The table lists defect formation energy and maximum shift of a host atom for 13 point defects in crystals that contain molybdenum, calculated with PET-OMAD-S+D3(BJ) in UPET 0.3.1.

| crystal | crystal structure | defect | defect formation energy (eV) | max. shift of a host atom (Å) |
|---|---|---|---|---|
| W2MoSi6 | C222 | Mo-on-Si antisite (next to 3 Mo, 5 Si and 2 W), cell of 36 atoms | 2.67 | 0.082 |
| W2Mo2Se5S3 | Pm | Se vacancy (site 2 of 5), cell of 23 atoms | 3.13 | 0.054 |
| WMoS4 | P-6m2 | S vacancy (next to 3 W), cell of 23 atoms | 3.71 | 0.036 |
| WMoSe4 | P-3m1 | Se-on-W antisite, cell of 36 atoms | 4.33 | 0.151 |
| Mo4Se3S5 | P3m1 | S vacancy (site 5 of 5), cell of 35 atoms | 3.48 | 0.102 |
| Mo2TeSe2S | P3m1 | Te-on-Mo antisite (next to 3 S and 3 Se), cell of 24 atoms | 4.97 | 0.179 |
| MoTeSe | P-6m2 | Te interstitial, cell of 25 atoms | 4.15 | 2.816 |
| W3MoSe2S6 | Cm | S-on-Se antisite (next to 3 W), cell of 36 atoms | -0.68 | 0.028 |
| WMo3S8 | P-6m2 | W-on-Mo antisite (site 2 of 2), cell of 48 atoms | 0.17 | 0.004 |
| WMoSe2S2 | P3m1 | Se vacancy (next to 3 W), cell of 23 atoms | 3.20 | 0.037 |
| W3MoS8 | Imm2 | S vacancy (site 2 of 4), cell of 23 atoms | 3.68 | 0.039 |
| WMo3Se4S4 | P3m1 | Se vacancy (site 1 of 4), cell of 35 atoms | 3.08 | 0.042 |
| W3MoSe6S2 | P3m1 | Se vacancy (site 3 of 6), cell of 35 atoms | 3.25 | 0.068 |

The highest defect formation energy belongs to the Te-on-Mo antisite in Mo2TeSe2S, at 4.97 eV. The lowest defect formation energy belongs to the S-on-Se antisite in W3MoSe2S6, at -0.68 eV. Defect formation energy and maximum shift of a host atom tend to rise together. Compared with the Mo-on-Si antisite in W2MoSi6, the S vacancy in WMoS4 has the higher defect formation energy (3.71 eV against 2.67 eV), yet its maximum shift of a host atom of 0.036 Å is smaller than the 0.082 Å of the Mo-on-Si antisite in W2MoSi6.

Defect energies are for neutral defects, with atoms exchanged with the pure elements.